The table lists work function and density of states near the Fermi level for 6 films with (100) faces, all calculated at the PW91 level with GPAW 26.7.0. Relaxation of the structures was done separately, with PBEsol, before the runs listed here.

```
crystal       crystal structure                     film  work function (eV)  DOS within 0.2 eV of the Fermi level (states/eV per atom)
ScIrSi3(100)               I4mm                    8.1 Å               4.441                                                      0.406
TaW(100)                   C2/m                   11.2 Å               4.068                                                      0.940
TiSi2(100)                 Fddd                    6.0 Å               3.980                                                      0.715
RuPb2(100)               rutile                   10.1 Å               3.922                                                      0.698
Na3Sn(100)                    –  10 Å, Na at the surface               2.950                                                      0.585
CaLi2(100)               I4/mmm                   13.3 Å               2.835                                                      0.767
```

At 0.940 states/eV per atom, the density of states near the Fermi level of TaW(100) is the highest in the set, while ScIrSi3(100) sits at the bottom with 0.406 states/eV per atom. The density of states near the Fermi level and the work function do not follow each other in any clear way here.